# Shear modulus and density of states near the Fermi level for crystals of three elements

Calculated values (r2SCAN, VASP) of the shear modulus and density of states near the Fermi level are tabulated for 8 crystals of three elements.

```
crystal                    shear modulus (GPa)  DOS within 0.2 eV of the Fermi level (states/eV per atom)
YAgGe (P-62m)                             56.8                                                       0.10
Zr2BC (P4/mmm)                           124.2                                                       0.35
GaInAs2 (P4/mmm)                          36.6                                                       0.36
LaPd2Sn (P4/mmm)                          17.0                                                       0.49
SrMoO3 (cubic perovskite)                 89.6                                                       0.36
LaCuO3 (cubic perovskite)                 97.0                                                       0.22
AlGaO3 (cubic perovskite)                 74.9                                                       0.35
Hf3TiN4 (Pm-3m)                          179.8                                                       0.38
```

Hf3TiN4 has the highest shear modulus (179.8 GPa) and LaPd2Sn the lowest shear modulus (17.0 GPa). No tendency linking the shear modulus to the density of states near the Fermi level can be made out from these values.